### Films with (001) faces: density of states near the Fermi level, mean nearest-neighbour distance and work function

In this exercise we look at 10 films with (001) faces. Their density of states near the Fermi level, mean nearest-neighbour distance and work function were calculated with revPBE, using SIESTA 5.4.2, and are listed in the table.

```
crystal,crystal structure,film,DOS within 0.2 eV of the Fermi level (states/eV per atom),mean nearest-neighbour distance (Å),work function (eV)
PdSn4(001),Ccce,9.8 Å,0.606,2.753,3.95
Ni3PdSi4(001),–,"11 Å, Pd at the surface",0.359,2.316,4.42
NiSi(001),–,"11 Å, Ni at the surface",0.391,2.298,4.32
Ba2IrO4(001),–,"13 Å, Ba at the surface",0.527,2.248,1.15
BaIrPbO4(001),–,"13 Å, Pb at the surface",0.600,2.224,3.29
Sr2VO4(001),I4/mmm,19.2 Å,0.372,2.140,1.29
AuO2(001),–,"7 Å, Au at the surface",1.277,2.123,6.18
Ag2AuO6(001),–,"7 Å, Ag at the surface",1.643,2.107,6.29
Cu2AuO6(001),–,"7 Å, Cu at the surface",1.951,2.028,6.47
Ti2N(001),rutile,6.0 Å,0.987,1.994,2.42
```

The density of states near the Fermi level ranges from 0.359 states/eV per atom for Ni3PdSi4(001) to 1.951 states/eV per atom for Cu2AuO6(001). A larger mean nearest-neighbour distance mostly goes with a lower density of states near the Fermi level in this table. Against this tendency, PdSn4(001) has a larger mean nearest-neighbour distance than Sr2VO4(001) (2.753 Å against 2.140 Å) and still a higher density of states near the Fermi level (0.606 states/eV per atom against 0.372 states/eV per atom). Take Sr2VO4(001) (mean nearest-neighbour distance 2.140 Å, density of states near the Fermi level 0.372 states/eV per atom) and AuO2(001) (mean nearest-neighbour distance 2.123 Å, density of states near the Fermi level 1.277 states/eV per atom): nearly the same mean nearest-neighbour distance, but clearly different density of states near the Fermi level.